Density of states near the Fermi level and degree of spin polarisation near the Fermi level of crystals that contain ruthenium

For 6 crystals that contain ruthenium, we calculated the density of states near the Fermi level and degree of spin polarisation near the Fermi level using r2SCAN as implemented in VASP 6.6.1, and the results are collected here. The crystal structures were relaxed beforehand with PBE. The mean atomic mass is set by the formula, not by the calculations.

| crystal | DOS within 0.2 eV of the Fermi level (states/eV per atom) | degree of spin polarisation (%) | mean atomic mass (u) |
|---|---|---|---|
| Sr2NbRuO6 (I4/m) | 0.32 | 100 | 46.52 |
| Ba2ZrRuO6 (P4/mmm) | 0.22 | 78 | 56.29 |
| Co5Ru (P2/m) | 0.73 | 41 | 65.96 |
| Co3Ru (P-6m2) | 0.99 | 19 | 69.47 |
| GdNiRuSi2 (I-4m2) | 0.45 | 6 | 74.64 |
| LaRu3Pb2 (P6/mmm) | 0.89 | 49 | 142.75 |

The mean atomic mass and the degree of spin polarisation near the Fermi level broadly move in opposite directions: where the mean atomic mass is higher, the degree of spin polarisation near the Fermi level is mostly lower. The trend does not hold for LaRu3Pb2 and Co3Ru. Although LaRu3Pb2 has the higher mean atomic mass (142.75 u versus 69.47 u), its degree of spin polarisation near the Fermi level of 49 % is higher than the 19 % of Co3Ru. The degree of spin polarisation near the Fermi level ranges from 6 % for GdNiRuSi2 to 100 % for Sr2NbRuO6.